Calculated maximum gap near the Fermi level and defect formation energy are tabulated for 6 hydrogen interstitials. Calculations were done with PBE+D3(BJ) in CP2K.

| crystal | crystal structure | defect | max. gap near the Fermi level (eV) | defect formation energy (eV) |
|---|---|---|---|---|
| Ga4TeSe2S | P3m1 | H interstitial, cell of 33 atoms | 0.3 | 1.74 |
| SnSeS | P3m1 | H interstitial, cell of 37 atoms | 0.6 | 0.53 |
| Ga8Se7S | P3m1 | H interstitial, cell of 49 atoms | 0.7 | 1.50 |
| In2CdO4 | spinel | H interstitial, cell of 29 atoms | 0.7 | 0.48 |
| Sb8Se5S7 | Pm | H interstitial, cell of 41 atoms | 0.9 | 0.70 |
| Pb2I3Cl | P3m1 | H interstitial, cell of 37 atoms | 1.7 | 2.15 |

Of all entries, the H interstitial in Pb2I3Cl has the largest maximum gap near the Fermi level (1.7 eV) and the H interstitial in Ga4TeSe2S the smallest (0.3 eV). In this table, the maximum gap near the Fermi level does not follow the defect formation energy in any clear way. All defects are taken as neutral, with energies referred to exchange of atoms with the pure elements.